### Calculated density, formation energy, mean nearest-neighbour distance and band gap of crystals of space group P-4m2

Listed below are 7 crystals of space group P-4m2, each with its density, formation energy, mean nearest-neighbour distance and band gap as calculated with PBE in Quantum ESPRESSO 7.5.

```
crystal     density (g/cm³)  formation energy (eV/atom)  mean nearest-neighbour distance (Å)  band gap (eV)
KAgPbN2               5.446                      0.8596                                2.506           0.00
Ge3C                  5.453                      0.5348                                2.189           0.00
BSbP2                 4.416                      0.1606                                2.210           0.00
Ti2NiPtGe2            8.284                     -0.7562                                2.493           0.35
Hf2NiPtGe2           11.407                     -0.8347                                2.583           0.25
Zr2NiPtGe2            8.711                     -0.8787                                2.588           0.40
TiGeO4                4.949                     -2.1502                                1.857           1.98
```

In the series Ti2NiPtGe2 0.35 eV, Zr2NiPtGe2 0.40 eV, Hf2NiPtGe2 0.25 eV, the band gap follows no steady direction. A larger band gap is, for the most part, accompanied by a lower formation energy. One exception is Ti2NiPtGe2: its band gap is larger than that of Hf2NiPtGe2 (0.35 eV against 0.25 eV), yet its formation energy, -0.7562 eV/atom, is higher than that of Hf2NiPtGe2, -0.8347 eV/atom. Densities from PBE are usually slightly too low, because the volumes it gives are slightly larger than measured.